# Computed values for crystals that contain hafnium: formation energy, density and mean nearest-neighbour distance

For 9 crystals that contain hafnium, the formation energy, density and mean nearest-neighbour distance were calculated with PBEsol, using Quantum ESPRESSO, and are collected in the table below. The mean atomic mass in the table is fixed by the formula of each crystal, so no calculation is needed for it.

| crystal | structure | mean atomic mass (u) | formation energy (eV/atom) | density (g/cm³) | mean nearest-neighbour distance (Å) |
|---|---|---|---|---|---|
| SrCaHf2O6 | Amm2 | 58.07 | -3.384 | 7.603 | 2.1365 |
| HfTi3O8 | I-42m | 37.51 | -3.194 | 6.196 | 1.8950 |
| ZrHfGe2O8 | Pmm2 | 45.25 | -2.415 | 7.172 | 1.9434 |
| SrHfS3 | cubic perovskite | 72.46 | -1.744 | 5.040 | 2.6658 |
| HfNbN2 | Cm | 74.85 | -1.602 | 11.355 | 2.1983 |
| ZrHfS4 | Cmmm | 66.33 | -1.500 | 4.912 | 2.5043 |
| Ca2ZrHfTe6 | P2_1/c | 111.55 | -1.080 | 6.233 | 2.9048 |
| HfMoSi | Pnma | 100.84 | -0.749 | 10.344 | 2.5664 |
| HfCo2Ge | P4/mmm | 92.25 | -0.317 | 11.425 | 2.5689 |

No crystal in the table has a formation energy above that of HfCo2Ge, which is -0.317 eV/atom, and none has one below that of SrCaHf2O6, which is -3.384 eV/atom. There is a general trend in the table. When the mean atomic mass is higher, the formation energy is in most cases higher as well. Compare Ca2ZrHfTe6 with HfCo2Ge: the mean atomic mass is higher for Ca2ZrHfTe6 (111.55 u) than for HfCo2Ge (92.25 u), while the formation energy of Ca2ZrHfTe6 (-1.080 eV/atom) is lower than that of HfCo2Ge (-0.317 eV/atom). This is an exception to the tendency.